Table of maximum lasting d-shell moment and maximum instantaneous d-shell moment for crystals that contain silicon

For 9 crystals that contain silicon we computed the maximum lasting d-shell moment and maximum instantaneous d-shell moment at the PBEsol+DMFT level in w2dynamics. The results are given in the following table. Before these calculations, all structures were relaxed with r2SCAN. DMFT describes the paramagnet at 600 K. The mean atomic mass column is derived from the formula alone and is not part of the computed results.

| crystal | structure | mean atomic mass (u) | max. lasting moment of a d shell (μB) | max. instantaneous moment of a d shell (μB) |
|---|---|---|---|---|
| Zr3Ti3SiGe2 | P-62m | 65.6 | 0.139 | 1.633 |
| TiSiS4 | I4_1/amd | 34.0 | 0.000 | 1.477 |
| RuSiO4 | Cmmm | 32.2 | 0.895 | 1.741 |
| Ti2CrSiC4 | P3m1 | 28.0 | 1.605 | 2.344 |
| Ru2SiGe | P2_1 | 75.7 | 0.048 | 1.447 |
| NbSi3C4 | P3m1 | 28.2 | 0.136 | 1.629 |
| TiTa2Si2 | P4/mbm | 93.2 | 0.081 | 1.592 |
| Mn3Si | Cu3Au type | 48.2 | 2.367 | 2.895 |
| Fe8Si7Ge | R3 | 44.7 | 0.338 | 1.640 |

For the maximum instantaneous d-shell moment, the range runs from 1.447 μB for Ru2SiGe up to 2.895 μB for Mn3Si. On the whole, the maximum lasting d-shell moment goes up with the maximum instantaneous d-shell moment: where the maximum instantaneous d-shell moment is larger, the maximum lasting d-shell moment is mostly larger too. For TiSiS4 against Ru2SiGe it works the other way: the larger maximum instantaneous d-shell moment belongs to TiSiS4 (1.477 μB against 1.447 μB), but the maximum lasting d-shell moment of TiSiS4 is smaller (0.000 μB against 0.048 μB).